A table of density of states near the Fermi level, density, Fermi velocity and lattice parameter a for crystals of space group P4/mmm

The table below lists the density of states near the Fermi level, density, Fermi velocity and lattice parameter a of 10 crystals of space group P4/mmm, all calculated with RPBE in Quantum ESPRESSO.

```
crystal	DOS within 0.2 eV of the Fermi level (states/eV per atom)	density (g/cm³)	mean Fermi velocity (×10⁵ m/s)	a (Å)
ZrHfN2	0.327	10.230	9.6	3.25
HfTiN2	0.438	9.629	6.9	3.15
HfGeN2	0.350	9.505	6.9	3.24
Al2CuRh	0.384	6.660	6.7	4.27
Al2RhRu	0.409	7.808	5.6	4.26
ZrMoN2	0.661	7.931	4.7	3.17
Al2RhIr	0.321	10.475	4.4	4.29
TaCu2Ru	0.664	11.960	3.4	3.72
TaCo2Ru	1.066	12.569	3.1	3.76
TaNi2Ru	0.899	12.321	2.4	3.73
```

At one end of the range sits TaCo2Ru, whose density of states near the Fermi level is 1.066 states/eV per atom, and at the other end sits Al2RhIr, with 0.321 states/eV per atom. On the whole, crystals with a higher density of states near the Fermi level tend to have a lower Fermi velocity, although the trend is not without exceptions. HfTiN2 and Al2RhIr go against this tendency: with a density of states near the Fermi level of 0.438 states/eV per atom, HfTiN2 exceeds Al2RhIr (0.321 states/eV per atom) in this respect, yet its Fermi velocity, 6.9 ×10⁵ m/s, is higher than that of Al2RhIr, 4.4 ×10⁵ m/s.

Volumes from RPBE tend to be slightly larger than measured ones, which makes the densities slightly too low.